# Calculated energy above the bulk and mean nearest-neighbour distance of sheets that contain germanium

The table lists the energy above the bulk and mean nearest-neighbour distance of 9 sheets that contain germanium, calculated with rev-vdW-DF2 in Quantum ESPRESSO.

| crystal | form | energy above the bulk (J/m²) | mean nearest-neighbour distance (Å) |
|---|---|---|---|
| Ge4TeSe3 | single layer | 0.43 | 2.5641 |
| GeSnPb2S4 | single layer | 0.64 | 2.5924 |
| InGeBiTe4 | single layer | 0.35 | 2.9575 |
| GeC | 4 layers | 0.33 | 1.8624 |
| Ge2Sb4Te5Se3 | single layer | 0.42 | 2.8670 |
| GeSb2Te2S2 | 2 layers | 0.42 | 2.8296 |
| GeBiSbS4 | single layer | 0.31 | 2.7104 |
| Ge2TeSe | 3 layers | 0.45 | 2.6314 |
| Al2Ge2S5 | 2 layers | 0.31 | 2.5187 |

For the crystals listed, the mean nearest-neighbour distance shows no clear dependence on the energy above the bulk.